# Computed surface energy and mean nearest-neighbour distance of films with (001) faces that contain boron

Below are surface energy and mean nearest-neighbour distance for 7 films with (001) faces that contain boron. Every value comes from SevenNet-l3i5 calculations done in SevenNet.

```
crystal	crystal structure	film	surface energy (J/m²)	mean nearest-neighbour distance (Å)
FeB4(001)	Pnnm	9.0 Å	3.11	1.762
NiB(001)	Cmcm	8.9 Å	1.98	1.927
FeB(001)	Pnma	7.9 Å	2.59	1.929
Fe4B3(001)	C2/c	3.7 Å	3.24	1.931
Fe2MoB4(001)	Immm	12.5 Å	2.41	1.947
TiB(001)	Pnma	4.5 Å	2.61	1.950
CoNiB2(001)	P2_1/m	5.3 Å	2.09	1.961
```

Across these crystals, mean nearest-neighbour distance and surface energy do not follow each other in any evident way. Averaged over the 4 crystals that contain iron, the surface energy is 2.84 J/m². The remaining crystals average 2.23 J/m². The highest surface energy in the table belongs to Fe4B3(001) (3.24 J/m²), the lowest surface energy to NiB(001) (1.98 J/m²). Similar mean nearest-neighbour distance does not mean similar surface energy here. FeB(001) (1.929 Å) and Fe4B3(001) (1.931 Å) reach 2.59 J/m² and 3.24 J/m² respectively.